## Computed net spin moment per atom and volume per atom for crystals of four elements

For 15 crystals of four elements, the table gives the net spin moment per atom and volume per atom as calculated with PBE+U in VASP 6.6.1. The mean atomic mass follows from the formula and is not a calculated result.

```
crystal       structure  mean atomic mass (u)  net moment per atom (μB)  volume per atom (Å³)
CsNiAsO4         Pna2_1                  47.2                      0.29                  18.4
Rb2FeAgF6        I4/mmm                  44.9                      0.00                  17.1
CsZn3NiF9         P-6c2                  39.9                      0.14                  19.1
Sr3Fe2Ge4O14         C2                  38.7                      0.00                  13.8
Nb2Zn2Fe2O9          Cc                  38.2                      0.53                  11.7
Rb4MgMn3F12       Im-3m                  37.9                      0.25                  15.5
SrCoAsO5             C2                  37.7                      0.17                  14.7
Sr3Ti2CrO9         Cmmm                  37.0                      0.14                  12.1
MnFeCuO4           Cmcm                  34.0                      0.28                  11.1
Ca3FeRuO6          R-3c                  33.9                      0.55                  12.3
Li4Mn3In3O12       F222                  33.1                      0.46                  11.4
Ca2LiCo3O6         Fmmm                  30.0                      0.00                  11.6
LiMnCoO3            P-1                  28.1                      0.00                  10.1
Mg2NiOF4         Cmc2_1                  24.9                      0.25                  12.3
MgCoBO4            Ccc2                  22.6                      0.00                  11.7
```

Across the table, the net spin moment per atom gives no clear indication of the mean atomic mass. The mean net spin moment per atom is 0.04 μB for the 4 crystals that contain cobalt and 0.26 μB for the others.